**Calculated density of states near the Fermi level, surface energy and work function for films that contain cobalt**

For each of 10 films that contain cobalt, the following table gives the density of states near the Fermi level, surface energy and work function as calculated with PBEsol in VASP.

```
crystal	crystal structure	film	DOS within 0.2 eV of the Fermi level (states/eV per atom)	surface energy (J/m²)	work function (eV)
Zr2InCo2(100)	P4/mbm	10.6 Å	0.8	1.94	3.628
FeCo(100)	Cmmm	8.3 Å	1.0	2.88	4.213
Al3CoNi2(10-10)	P-3m1	17.5 Å	0.6	2.25	4.481
TiCoSi(010)	Pnma	5.5 Å	0.8	2.73	4.545
CoW2B2(100)	Immm	9.5 Å	0.5	4.23	4.823
TaCo3(111)	Cu3Au type	4.1 Å	1.9	2.98	4.852
VCo2NiSi2(010)	P2_1/m	7.1 Å	0.8	2.71	4.867
FeCo2Ni3(110)	P4mm	5.2 Å	1.4	2.78	4.894
CoRh(001)	C2/m	15.8 Å	1.4	2.63	4.930
CoP(001)	Pnma	10.9 Å	0.4	1.79	5.072
```

With 5.072 eV, CoP(001) shows the largest work function in the table, while the smallest work function, 3.628 eV, belongs to Zr2InCo2(100). No clear relation between the surface energy and the work function is apparent in this table.